## Calculated values of Young's modulus and longitudinal speed of sound across crystals that contain nickel

Using MACE-MPA-0 as implemented in MACE, we computed the Young's modulus and longitudinal speed of sound of 9 crystals that contain nickel. The table below summarizes these values.

```
crystal            Young's modulus (GPa)  longitudinal speed of sound (km/s)
Ni4Bi3Sb (P-3m1)                  117.27                                3.81
MnNiPdPt (Pmmm)                   191.36                                4.68
CoNi2Pd3 (Amm2)                   156.59                                4.93
FeNi2Pt (P3m1)                    193.22                                4.94
MnNi6Pt (P4/mmm)                  238.91                                5.49
TaNbV2Ni12 (Fmm2)                 224.99                                5.84
Ti2TaCo8Ni (Pmm2)                 254.85                                5.99
NiSbO3 (R3)                       152.92                                6.03
Al2CoNi (P2/m)                    154.74                                6.21
```

Within this table, the longitudinal speed of sound and the Young's modulus show no clear relation to each other. With an almost equal longitudinal speed of sound, 5.99 km/s for Ti2TaCo8Ni and 6.03 km/s for NiSbO3, the two crystals still differ clearly in their Young's modulus: 254.85 GPa against 152.92 GPa.